### Computed transverse speed of sound and mean nearest-neighbour distance for crystals of space group Pmm2

For 9 crystals of space group Pmm2 I ran PET-OMat-S calculations in UPET to get the transverse speed of sound and mean nearest-neighbour distance. The values are in the table.

```
crystal      transverse speed of sound (km/s)  mean nearest-neighbour distance (Å)
FeNi2Pd                                 2.920                                 2.53
NbCo2Ni                                 3.060                                 2.46
Zn3Ga2Ag3                               1.574                                 2.78
Co3CuAg2Sn2                             1.861                                 2.69
WMoSiC                                  3.115                                 2.29
ZrAl2Sn                                 2.814                                 2.94
WMoN2                                   3.275                                 2.19
ZrV2MoSi4                               3.032                                 2.56
CuAuPdSn                                1.275                                 2.77
```

Where the transverse speed of sound is higher, the mean nearest-neighbour distance is usually smaller. The rule is not strict. One exception is ZrAl2Sn: its transverse speed of sound is higher than that of CuAuPdSn (2.814 km/s against 1.275 km/s), yet its mean nearest-neighbour distance is larger (2.94 Å against 2.77 Å). The mean nearest-neighbour distance runs from 2.19 Å for WMoN2 up to 2.94 Å for ZrAl2Sn.